Computed mean nearest-neighbour distance and formation energy: crystals that contain niobium

The table lists mean nearest-neighbour distance and formation energy for 8 crystals that contain niobium, calculated with AM05 in SIESTA. Mean atomic mass is fixed by the formula, so it is not a result of these calculations.

| crystal | structure | mean atomic mass (u) | mean nearest-neighbour distance (Å) | formation energy (eV/atom) |
|---|---|---|---|---|
| Nb2O5 | I4/mmm | 38 | 1.908 | -2.61 |
| NbVN2 | P-6m2 | 43 | 2.111 | -1.45 |
| TiNb3N4 | R-3m | 48 | 2.162 | -1.49 |
| Sr2ZrNbO6 | P4/mmm | 46 | 2.195 | -3.16 |
| Ta3NbN4 | C2 | 86 | 2.203 | -1.44 |
| Zr2TaNbN4 | P2_1/m | 64 | 2.207 | -1.72 |
| NbPbS2 | P6_3/mmc | 91 | 2.579 | -0.97 |
| NbWMo2Ge8 | Pmmm | 87 | 2.694 | -0.20 |

NbWMo2Ge8 has the highest formation energy in the table, -0.20 eV/atom, and Sr2ZrNbO6 the lowest, -3.16 eV/atom. Crystals with a higher formation energy mostly have a higher mean atomic mass as well. Compare NbVN2 and Zr2TaNbN4: the formation energy is higher for NbVN2 (-1.45 eV/atom, against -1.72 eV/atom), but the mean atomic mass is lower (43 u, against 64 u). For NbVN2 and Ta3NbN4 the formation energy is close, -1.45 eV/atom and -1.44 eV/atom, while the mean atomic mass is clearly apart, 43 u and 86 u.